This table collects the calculated maximum atomic spin moment, degree of spin polarisation near the Fermi level and Fermi velocity of 11 crystals that contain cobalt. VASP serves for all calculations, which use revTPSS. All calculations use structures that we first relax with PBEsol.

| crystal | max. spin moment of an atom (μB) | degree of spin polarisation (%) | mean Fermi velocity (×10⁵ m/s) |
|---|---|---|---|
| FeCo (Cmme) | 2.460 | 60 | 3.227 |
| CoNiPd (I4mm) | 1.978 | 77 | 2.385 |
| CoNiPd2 (P3m1) | 1.947 | 68 | 2.928 |
| CoNiPd (P3m1) | 1.858 | 71 | 3.191 |
| CoAg (WC type) | 1.836 | 56 | 4.790 |
| Co2NiRh (P3m1) | 1.773 | 47 | 3.160 |
| Co2RhIr (P3m1) | 1.761 | 1 | 3.533 |
| Co2NiPt (Cmmm) | 1.760 | 66 | 3.566 |
| Co2RhRu (P3m1) | 1.726 | 10 | 3.643 |
| AlCoIr2 (P3m1) | 1.209 | 12 | 2.744 |
| HfCoSi (half-Heusler) | 0.561 | 40 | 1.897 |

The entries do not reveal a consistent dependence of the Fermi velocity on the degree of spin polarisation near the Fermi level. The highest Fermi velocity belongs to CoAg (4.790 ×10⁵ m/s) and the lowest Fermi velocity to HfCoSi (1.897 ×10⁵ m/s).